Each row is one of 11 crystals that contain germanium, with its calculated volume per atom and minimum direct gap. The method was PBE, and the program was VASP 6.6.1. Whether each of these crystals can be made is not shown by such calculations. Some are purely hypothetical.

| crystal | structure | volume per atom (Å³) | minimum direct gap (eV) |
|---|---|---|---|
| Ge2Sn4Te5Se | P3m1 | 30.72 | 0.4 |
| Ge2Sn2Te3Se | Cm | 29.52 | 0.5 |
| GeSe4C | Cc | 27.39 | 1.2 |
| GeSnS2 | Cm | 23.31 | 0.3 |
| Si5Ge6Sn | C2 | 23.26 | 0.6 |
| CaGeS2 | R-3m | 22.06 | 1.6 |
| Si11Ge | P-4m2 | 20.67 | 0.7 |
| SiGeSnO6 | P2 | 17.65 | 2.8 |
| HfGeO3 | cubic perovskite | 13.74 | 1.9 |
| ZrTi2GeO8 | P-1 | 11.05 | 1.4 |
| Ge5SnN8 | F-43m | 10.85 | 1.4 |

Minimum direct gap and volume per atom run in opposite directions, as a rule. A larger minimum direct gap mostly comes with a smaller volume per atom. Compare SiGeSnO6 with Ge5SnN8. The minimum direct gap is 2.8 eV for SiGeSnO6 and 1.4 eV for Ge5SnN8. The volume per atom is 17.65 Å³ and 10.85 Å³. So SiGeSnO6 has the larger minimum direct gap and yet the larger volume per atom.